Let's look at 9 sheets that contain bismuth. We use Quantum ESPRESSO 7.5 with PBE+D3(BJ) to calculate their band gap and energy above the bulk, and the table sums them up.

| crystal | form | band gap (eV) | energy above the bulk (J/m²) |
|---|---|---|---|
| Bi2Se3 | 2 layers | 0.510 | 0.415 |
| Bi2Sb4Te6Se3 | 2 layers | 0.460 | 0.443 |
| GeBi2I2 | single layer | 0.000 | 0.266 |
| Bi2Sb2Se3S3 | single layer | 0.780 | 0.396 |
| BiTeCl | 4 layers | 0.000 | 0.425 |
| Bi2Se2S | single layer | 0.998 | 0.396 |
| BiSb3Te2Se4 | 2 layers | 0.486 | 0.426 |
| Bi3Se4 | 2 layers | 0.000 | 0.414 |
| SrBi2O4 | single layer | 2.995 | 0.458 |

Sorting by energy above the bulk doesn't sort the crystals by band gap in any clear way.